### Crystals that contain silver: density, formation energy and volume per atom

We calculated density, formation energy and volume per atom for 12 crystals that contain silver with PBEsol, using the unnamed plane-wave code, and put the results in the table below. Just to be clear, the mean atomic mass comes from the formula, not from the calculations.

\begin{tabular}{lrrrr}
\hline
crystal & mean atomic mass (u) & density (g/cm³) & formation energy (eV/atom) & volume per atom (Å³) \\
\hline
Ag5NCl2 (R-3m) & 78.03 & 6.971 & 0.3159 & 18.6 \\
Co2CuAg (Cm) & 72.32 & 9.742 & 0.3155 & 12.3 \\
CuAgIr (P3m1) & 121.21 & 14.348 & 0.1868 & 14.0 \\
Co2CuAg3Sn2 (Amm2) & 92.81 & 9.852 & 0.1774 & 15.6 \\
ZrAg (CsCl type) & 99.55 & 8.474 & -0.0068 & 19.5 \\
In2Ag9Bi (P2/m) & 117.45 & 10.602 & -0.0162 & 18.4 \\
Y3Mg3CuAg2 (Amm2) & 68.77 & 5.202 & -0.0841 & 22.0 \\
AgSbS2 (R3m) & 73.44 & 5.343 & -0.1504 & 22.8 \\
Ag2AuBr3 (P-3m1) & 108.74 & 7.929 & -0.1927 & 22.8 \\
Ag2AuCl3 (P-3m1) & 86.51 & 7.109 & -0.2040 & 20.2 \\
CdCuAgSnSe4 (I-4) & 89.80 & 5.842 & -0.3171 & 25.5 \\
LaTa2AgO7 (I-4m2) & 65.52 & 7.505 & -2.6723 & 14.5 \\
\hline
\end{tabular}

Volume per atom and density mostly pull in opposite directions in this table. It doesn't hold for Ag2AuBr3 compared with Ag5NCl2. Its volume per atom is larger (22.8 Å³ against 18.6 Å³), yet its density, at 7.929 g/cm³, is higher than that of Ag5NCl2, at 6.971 g/cm³. So Ag2AuBr3 has more volume per atom than Ag5NCl2 and is still denser. The reason is mass: on average its atoms weigh 108.74 u, against 78.03 u for Ag5NCl2. Compare ZrAg with LaTa2AgO7 as well: ZrAg has a larger volume per atom, 19.5 Å³ against 14.5 Å³, and still its density of 8.474 g/cm³ is higher than the 7.505 g/cm³ we get for LaTa2AgO7. The average atom in ZrAg weighs 99.55 u, while in LaTa2AgO7 it weighs 65.52 u. Since density is mean atomic mass divided by volume per atom, ZrAg ends up denser despite its larger volume per atom.